## Results for crystals of space group P31m that contain carbon: mean nearest-neighbour distances

We calculated the mean nearest-neighbour distances of 14 crystals of space group P31m that contain carbon with PBEsol, using GPAW, and collected the results in this table. The mean atomic mass isn't a calculated result. It follows directly from the formula.

```
crystal      mean atomic mass (u)  mean nearest-neighbour distance (Å)
W5MoSi3C3                   94.62                                 2.28
Hf5NbC3                    113.49                                 2.23
Ge18SnC5                    61.92                                 2.18
HfMoC                       95.48                                 2.16
TiMoC                       51.94                                 2.09
SiSn5C6                     57.81                                 2.05
Nb5SiC6                     47.06                                 2.03
Ti5SiC6                     28.29                                 2.00
SiGe5Sn3C9                  47.53                                 1.98
Si5GeSn3C9                  37.63                                 1.93
ZrTa2Si9C12                 35.42                                 1.92
Si5PbC6                     34.97                                 1.91
Si5GeC6                     23.76                                 1.89
SiGe5C6                     38.61                                 1.78
```

- The largest mean nearest-neighbour distance in the table belongs to W5MoSi3C3, at 2.28 Å, and the smallest mean nearest-neighbour distance belongs to SiGe5C6, at 1.78 Å.
- The mean nearest-neighbour distance and the mean atomic mass mostly move together, so a larger mean nearest-neighbour distance usually means a higher mean atomic mass.
- Not every pair fits. The mean nearest-neighbour distance of Ti5SiC6 is larger than that of SiGe5C6 (2.00 Å against 1.78 Å), and still the mean atomic mass of Ti5SiC6 is lower (28.29 u against 38.61 u).